Calculations with PBEsol, carried out in GPAW 26.7.0, provide the minimum optical phonon frequency and volume per atom of the 9 crystals of space group P3m1 listed below.

| crystal | min. optical phonon at Γ (cm⁻¹) | volume per atom (Å³) |
|---|---|---|
| GeC | 101 | 11.992 |
| GeSn2Te2S | 55 | 26.797 |
| CdHgSeS | 28 | 26.783 |
| BeGeAs2 | 63 | 19.736 |
| MgSnN2 | 126 | 14.000 |
| ZnCuS2 | 70 | 18.090 |
| Zn3HgSe2S2 | 29 | 22.303 |
| Si3GeSnC3 | 71 | 13.956 |
| AlGa2BAs4 | 48 | 20.633 |

The minimum optical phonon frequency tends to decrease as the volume per atom increases. Crystals whose volume per atom is larger mostly show a lower minimum optical phonon frequency. This does not hold for GeSn2Te2S and Zn3HgSe2S2. The volume per atom is 26.797 Å³ for GeSn2Te2S and 22.303 Å³ for Zn3HgSe2S2, whereas the minimum optical phonon frequency is 55 cm⁻¹ for GeSn2Te2S and 29 cm⁻¹ for Zn3HgSe2S2, so that the minimum optical phonon frequency of GeSn2Te2S is higher. The volume per atom ranges from 11.992 Å³ for GeC to 26.797 Å³ for GeSn2Te2S. MgSnN2 and Si3GeSnC3 have almost equal volumes per atom, 14.000 Å³ and 13.956 Å³. Their minimum optical phonon frequencies, however, are clearly different: 126 cm⁻¹ and 71 cm⁻¹. Separating the 4 crystals that contain sulfur from the rest gives mean volumes per atom of 23.493 Å³ and 16.063 Å³, respectively.